### Crystals of space group P4/mmm: density, density of states near the Fermi level and mean nearest-neighbour distance

The data set covers 16 crystals of space group P4/mmm. Their density, density of states near the Fermi level and mean nearest-neighbour distance are computed values, from PBEsol calculations run in SIESTA 5.4.2.

| crystal | density (g/cm³) | DOS within 0.2 eV of the Fermi level (states/eV per atom) | mean nearest-neighbour distance (Å) |
|---|---|---|---|
| GaH2F | 3.24 | 0.064 | 1.781 |
| Ca2VInO6 | 4.59 | 0.070 | 2.072 |
| Ba2TaBiO6 | 8.02 | 0.087 | 2.249 |
| Ba2ZrTaO6 | 7.59 | 0.182 | 2.216 |
| Li2AlPTe | 3.40 | 0.190 | 2.536 |
| TiCrN2 | 5.89 | 0.368 | 2.072 |
| Mn2CoAu | 11.11 | 0.467 | 2.565 |
| VCu2Ge | 8.22 | 0.534 | 2.542 |
| WMo3 | 12.63 | 0.549 | 2.720 |
| FePd | 10.20 | 0.646 | 2.645 |
| AuPd2Sn | 13.18 | 0.658 | 2.806 |
| AlInPt6 | 17.81 | 0.726 | 2.735 |
| TiVAl2 | 4.26 | 0.777 | 2.713 |
| TiTaCo6 | 10.69 | 1.164 | 2.502 |
| ZnCo2Ni | 9.22 | 1.267 | 2.451 |
| Li3La | 2.53 | 1.530 | 3.155 |

At 1.530 states/eV per atom, the density of states near the Fermi level of Li3La is the highest in the table, whereas that of GaH2F, at 0.064 states/eV per atom, is the lowest. On the whole, density of states near the Fermi level and mean nearest-neighbour distance rise together: where the density of states near the Fermi level is higher, the mean nearest-neighbour distance tends to be larger as well. ZnCo2Ni and WMo3 go against this tendency. The density of states near the Fermi level of ZnCo2Ni is higher (1.267 states/eV per atom compared with 0.549 states/eV per atom), but its mean nearest-neighbour distance, at 2.451 Å, is smaller than the 2.720 Å of WMo3. The mean density of states near the Fermi level is 0.113 states/eV per atom for the 3 crystals that contain oxygen and 0.688 states/eV per atom for those that do not.